## Computed distance to the site's neighbours, gap between filled and empty levels and change in volume per atom across point defects in crystals that contain copper

None of the values below were measured. The distance to the site's neighbours, gap between filled and empty levels and change in volume per atom of these 6 point defects in crystals that contain copper were calculated with r2SCAN0 in the unnamed code.

| crystal | crystal structure | defect | mean distance to neighbours (Å) | gap between filled and empty levels (eV) | change in volume (%) |
|---|---|---|---|---|---|
| CuBC4N4 | P-43m | As-doped, cell of 40 atoms | 1.627 | 4.89 | 3.6 |
| Cu2ZnSnS4 | I-4 | Ru-doped, cell of 40 atoms | 2.339 | 1.84 | -0.1 |
| Cu2HgGeS4 | Pmn2_1 | Si-doped, cell of 32 atoms | 2.137 | 2.29 | -0.8 |
| CdCu2SiS4 | Pmn2_1 | Ge-doped, cell of 32 atoms | 2.213 | 3.17 | 0.8 |
| CuPN2 | I-42d | F-doped, cell of 32 atoms | 1.896 | 3.77 | 3.0 |
| ZnCu2SiTe4 | I-42m | Hg-doped, cell of 32 atoms | 2.798 | 1.80 | 1.2 |

Where the distance to the site's neighbours is larger, the gap between filled and empty levels is mostly smaller. Not every pair fits. With a distance to the site's neighbours of 2.213 Å, Ge-doped CdCu2SiS4 is ahead of Si-doped Cu2HgGeS4 at 2.137 Å, but its gap between filled and empty levels of 3.17 eV is larger than the 2.29 eV of Si-doped Cu2HgGeS4.